# Formation energy, elastic constant C12 and Young's modulus for crystals of space group R-3m

The table below gives calculated formation energy, elastic constant C12 and Young's modulus for 11 crystals of space group R-3m, obtained with PBE as implemented in the unnamed plane-wave code.

```
crystal     formation energy (eV/atom)  C12 (GPa)  Young's modulus (GPa)
Ti6NbN7                         -1.608      148.9                  445.6
Na3LiI4                         -1.350       11.2                   21.7
CoPtSi4                         -0.461      111.3                  132.8
MgGa2P2                         -0.397       38.1                  102.5
In4AuPt                         -0.359       52.9                   64.2
MgGa2As2                        -0.332       32.6                   80.5
InAlN2                          -0.282      127.8                  304.8
MgGa2Sb2                        -0.143       27.9                   54.7
TaW6Mo                          -0.058      189.0                  363.4
InFe2Co4Sb                       0.052      116.3                  151.6
Ni3Ru                            0.112      156.0                  270.8
```

As a rule, though not without exception, a higher Young's modulus is accompanied by a higher elastic constant C12 in this set. Ti6NbN7 and TaW6Mo go against this tendency. The Young's modulus of Ti6NbN7 is higher (445.6 GPa compared with 363.4 GPa), but its elastic constant C12, at 148.9 GPa, is lower than the 189.0 GPa of TaW6Mo. The mean elastic constant C12 is 32.9 GPa for the 3 crystals that contain magnesium and 114.2 GPa for those that do not.